The table lists 10 bromine interstitials in crystals that contain bromine with their defect formation energy and maximum gap near the Fermi level, calculated with PBEsol in GPAW.

```
crystal      crystal structure                                                                    defect  defect formation energy (eV)  max. gap near the Fermi level (eV)
SrCaPBr                 P4/mmm                                         Br interstitial, cell of 33 atoms                         -0.72                                 0.4
CsGeIBr2                  Amm2                                         Br interstitial, cell of 31 atoms                         -0.26                                 0.8
Cs2Ge2I3Br3                 Cm                                         Br interstitial, cell of 31 atoms                          0.29                                 0.9
Sr3AsBr3                 Pm-3m                                         Br interstitial, cell of 29 atoms                         -0.89                                 1.7
CsBr                 CsCl type                                         Br interstitial, cell of 33 atoms                          1.04                                 2.6
BaBrF                   P4/nmm                                         Br interstitial, cell of 25 atoms                          2.34                                 3.0
CaH12Br2O6                P321                                         Br interstitial, cell of 43 atoms                          1.18                                 3.0
LiBr                  wurtzite                                         Br interstitial, cell of 37 atoms                          4.45                                 3.2
RbBr                 rock salt                                         Br interstitial, cell of 33 atoms                          1.37                                 3.6
Li4BrCl3                  C2/m  Br interstitial, +3% biaxial strain in the (001) plane, cell of 33 atoms                          2.30                                 4.0
```

Among these crystals, the Br interstitial in Sr3AsBr3 has the lowest defect formation energy, -0.89 eV, while that of the Br interstitial in LiBr is highest, 4.45 eV. The maximum gap near the Fermi level and the defect formation energy tend to rise together: a larger maximum gap near the Fermi level usually means a higher defect formation energy.

For the Br interstitial in Sr3AsBr3 and the Br interstitial in CsGeIBr2, the maximum gap near the Fermi level is 1.7 eV and 0.8 eV, and the defect formation energy is -0.89 eV and -0.26 eV. Here the crystal with the larger maximum gap near the Fermi level has the lower defect formation energy, against the tendency. Another exception is the Br interstitial in RbBr compared with the Br interstitial in BaBrF. Although the Br interstitial in RbBr has the larger maximum gap near the Fermi level, 3.6 eV against 3.0 eV for the Br interstitial in BaBrF, it has a lower defect formation energy: 1.37 eV against 2.34 eV.

The defects are neutral, and their energies refer to atoms exchanged with the pure elements.